### Results for crystals that contain cadmium: density of states near the Fermi level, band gap and Poisson's ratio

For 12 crystals that contain cadmium, density of states near the Fermi level, band gap and Poisson's ratio were calculated with PBE using VASP 6.6.1. The results are given below.

| crystal | DOS within 0.2 eV of the Fermi level (states/eV per atom) | band gap (eV) | Poisson's ratio |
|---|---|---|---|
| Cd2Pt (antifluorite) | 0.31 | 0.000 | 0.41 |
| MnCdTe2 (P4/mmm) | 0.30 | 0.000 | 0.30 |
| Sc3CdC (Pm-3m) | 1.30 | 0.000 | 0.28 |
| InCdAg2 (Pmm2) | 0.27 | 0.000 | 0.36 |
| CdAg2Pb (Pmm2) | 0.31 | 0.000 | 0.43 |
| CdAu (WC type) | 0.32 | 0.000 | 0.40 |
| CdAg (CsCl type) | 0.27 | 0.000 | 0.40 |
| GaCd3C (Pm-3m) | 0.37 | 0.000 | 0.41 |
| Li2CdPt (F-43m) | 0.32 | 0.000 | 0.42 |
| CdTe (rock salt) | 0.44 | 0.000 | 0.32 |
| Cd2TeS (P4/mmm) | 0.23 | 0.000 | 0.30 |
| CdTe (NiAs type) | 0.21 | 0.000 | 0.42 |

Of all entries, CdAg2Pb has the highest Poisson's ratio, 0.43, and Sc3CdC the lowest, 0.28. Sorting the entries by density of states near the Fermi level does not produce any recognizable order in Poisson's ratio. Of the crystals in the table, 4 contain tellurium. Their mean Poisson's ratio is 0.33, compared with 0.39 for the others.